**Overview of density, shear modulus and transverse speed of sound in crystals of space group P-3m1 that contain cobalt**

The values below are density, shear modulus and transverse speed of sound of 14 crystals of space group P-3m1 that contain cobalt, computed with EAM as implemented in LAMMPS 22 Jul 2025. Values of mean atomic mass follow from each formula and are not outputs of the calculations.

| crystal | density (g/cm³) | mean atomic mass (u) | shear modulus (GPa) | transverse speed of sound (km/s) |
|---|---|---|---|---|
| Co3Pt2 | 14.59 | 113 | 62.59 | 2.1 |
| CoCuPd | 9.87 | 76 | 47.37 | 2.2 |
| Fe8CoNi3 | 8.25 | 57 | 39.62 | 2.2 |
| Co3Ni2Ag | 9.05 | 67 | 46.91 | 2.3 |
| CoCu5 | 8.91 | 63 | 51.90 | 2.4 |
| Co3Pd2 | 10.10 | 78 | 59.32 | 2.4 |
| Co5Pd | 9.34 | 67 | 60.14 | 2.5 |
| Fe2Co3Pt | 11.72 | 81 | 80.15 | 2.6 |
| Fe3Co2Pd | 9.08 | 65 | 62.43 | 2.6 |
| Fe3Co2Ni | 8.34 | 57 | 59.23 | 2.7 |
| Co2Ni9Pt | 10.52 | 70 | 77.47 | 2.7 |
| FeCoNi2 | 8.68 | 58 | 64.09 | 2.7 |
| CoNi2 | 8.89 | 59 | 77.54 | 3.0 |
| AlFe2Co3 | 7.36 | 53 | 65.83 | 3.0 |

The shear modulus ranges from 39.62 GPa for Fe8CoNi3 to 80.15 GPa for Fe2Co3Pt. The transverse speed of sound generally follows the shear modulus: a higher shear modulus mostly comes with a higher transverse speed of sound. Co3Pt2 has a higher shear modulus than CoCu5 (62.59 GPa against 51.90 GPa), yet its transverse speed of sound is lower: 2.1 km/s against 2.4 km/s. Almost the same shear modulus (62.59 GPa for Co3Pt2, 62.43 GPa for Fe3Co2Pd) goes with a clearly different transverse speed of sound (2.1 km/s against 2.6 km/s). Averaged over the 3 crystals that contain platinum, the shear modulus is 73.40 GPa, compared with 57.67 GPa for the rest.